Listed are 9 crystals of four elements. For each, volume per atom, minimum optical phonon frequency and maximum zone-centre phonon frequency without LO shift were calculated with PBE, using CP2K.

\begin{tabular}{lrrrr}
\hline
crystal & structure & volume per atom (Å³) & min. optical phonon at Γ (cm⁻¹) & max. phonon at Γ, no LO shift (cm⁻¹) \\
\hline
AgSbTeSe & P3m1 & 27.26 & 43 & 146.4 \\
SnPbSeS & R3m & 27.76 & 36 & 181.8 \\
K2LaAlTe4 & C2/m & 35.94 & 41 & 236.5 \\
ZnCdSeS & Pmm2 & 24.96 & -91 & 250.9 \\
Zr2HfNbS8 & Pmm2 & 20.27 & -103 & 376.0 \\
LiScTeS & Pmm2 & 22.68 & 76 & 385.9 \\
TiPbSO2 & P4/mmm & 15.84 & -340 & 390.9 \\
HfNbCN & P4/mmm & 11.42 & 170 & 557.6 \\
La2GaInO6 & R-3 & 13.50 & 60 & 624.3 \\
\hline
\end{tabular}

Volume per atom: maximum 35.94 Å³ for K2LaAlTe4, minimum 11.42 Å³ for HfNbCN. In most cases, the higher the maximum zone-centre phonon frequency without LO shift, the smaller the volume per atom. One exception: maximum zone-centre phonon frequency without LO shift is 236.5 cm⁻¹ for K2LaAlTe4 and 146.4 cm⁻¹ for AgSbTeSe, while volume per atom is 35.94 Å³ for K2LaAlTe4 and 27.26 Å³ for AgSbTeSe, so the volume per atom of K2LaAlTe4 is larger despite its higher maximum zone-centre phonon frequency without LO shift. Crystals that contain tellurium (3 entries) have a mean volume per atom of 28.63 Å³, the others one of 18.96 Å³. PBE generally overestimates volumes slightly, which makes densities slightly too low. Negative values in the phonon frequency table denote imaginary frequencies. A structure with an imaginary frequency is not stable in the given form.